Calculations with r2SCAN in VASP give the distance to the site's neighbours, maximum gap near the Fermi level and change in volume per atom for the 11 point defects in crystals that contain copper in the table below.

| crystal | crystal structure | defect | mean distance to neighbours (Å) | max. gap near the Fermi level (eV) | change in volume (%) |
|---|---|---|---|---|---|
| BaCu2O2 | I4_1/amd | 12.5% H | 1.67 | 1.80 | 0.34 |
| GaCuO2 | Pna2_1 | 25% Al | 1.77 | 0.36 | -1.78 |
| AlCuO2 | R-3m | Li-doped, cell of 28 atoms | 1.85 | 2.42 | -0.02 |
| YCuO2 | R-3m | Hf-doped, cell of 28 atoms | 2.10 | 2.77 | -2.11 |
| SrCuSeF | P4/nmm | 25% Na | 2.30 | 1.85 | -0.24 |
| Cu2HgGeS4 | I-42m | Zn-doped, cell of 32 atoms | 2.39 | 0.46 | -1.76 |
| VCu3Se4 | P-43m | Zn-doped, cell of 32 atoms | 2.44 | 0.32 | 1.43 |
| GaCuSe2 | I-42d | 25% Si | 2.46 | 0.22 | 0.94 |
| Cu2ZnSnS4 | I-42m | Ag-doped, cell of 32 atoms | 2.49 | 0.39 | 1.08 |
| Cu2ZnSnSe4 | I-42m | Cl-doped, cell of 32 atoms | 2.62 | 0.29 | 0.70 |
| Rb5CuSe3 | P-62m | Te-doped, cell of 27 atoms | 2.66 | 0.65 | 2.04 |

The change in volume per atom is largest for Te-doped Rb5CuSe3, at 2.04 %, and smallest for Hf-doped YCuO2, at -2.11 %. Crystals with a larger distance to the site's neighbours mostly have a larger change in volume per atom as well. Hf-doped YCuO2 and BaCu2O2 with 12.5% H go against this. Although Hf-doped YCuO2 has the larger distance to the site's neighbours of the two (2.10 Å and 1.67 Å), its change in volume per atom of -2.11 % is smaller than the 0.34 % of BaCu2O2 with 12.5% H. The 5 crystals that contain selenium have a mean change in volume per atom of 0.97 %, the others one of -0.71 %.